# A look at band gap, density and volume per atom in crystals with the rock-salt structure

The table below gathers 6 crystals with the rock-salt structure and gives their band gap, density and volume per atom, all calculated with PBE0 in the unnamed plane-wave code.

| crystal | band gap (eV) | density (g/cm³) | volume per atom (Å³) |
|---|---|---|---|
| KCl | 7.2 | 1.948 | 31.77 |
| LiBr | 6.9 | 3.507 | 20.56 |
| CaO | 6.0 | 3.378 | 13.78 |
| CsH | 4.0 | 3.432 | 32.40 |
| CdS | 1.9 | 5.900 | 20.33 |
| SnO | 1.7 | 6.849 | 16.33 |

Broadly speaking, a larger band gap goes hand in hand with a lower density in this table. The trend does not always hold. LiBr has a larger band gap than CaO (6.9 eV against 6.0 eV), yet its density is higher: 3.507 g/cm³ compared with 3.378 g/cm³.